## Crystals of space group F-43m and their net spin moment per atom, mean nearest-neighbour distance and formation energy

This table covers 9 crystals of space group F-43m. It gives their net spin moment per atom, mean nearest-neighbour distance and formation energy, calculated with PBEsol. The program was VASP 6.6.1.

```
crystal,net moment per atom (μB),mean nearest-neighbour distance (Å),formation energy (eV/atom)
Mn2CoSb,1.0,2.5552,0.0211
MnAgPtSn,1.0,2.7835,-0.1175
LaGdNi4,1.2,2.6685,-0.3790
Fe2CoSi,1.2,2.3960,-0.4284
Mn5ZnO8,0.2,1.9431,-1.6251
Ti4MnFeO8,0.5,1.9797,-2.5044
BaSrMnWO6,0.5,2.1338,-2.5181
ZnAl4CuO8,0.1,1.9198,-2.5471
SrZrVPbO6,0.1,2.1092,-2.6795
```

The largest mean nearest-neighbour distance belongs to MnAgPtSn, at 2.7835 Å. The smallest mean nearest-neighbour distance belongs to ZnAl4CuO8, at 1.9198 Å. In most cases a larger net spin moment per atom goes with a larger mean nearest-neighbour distance. This is a tendency, not a law. Compare Fe2CoSi and MnAgPtSn. The net spin moment per atom of Fe2CoSi is larger: 1.2 μB against 1.0 μB. But its mean nearest-neighbour distance is smaller: 2.3960 Å against 2.7835 Å.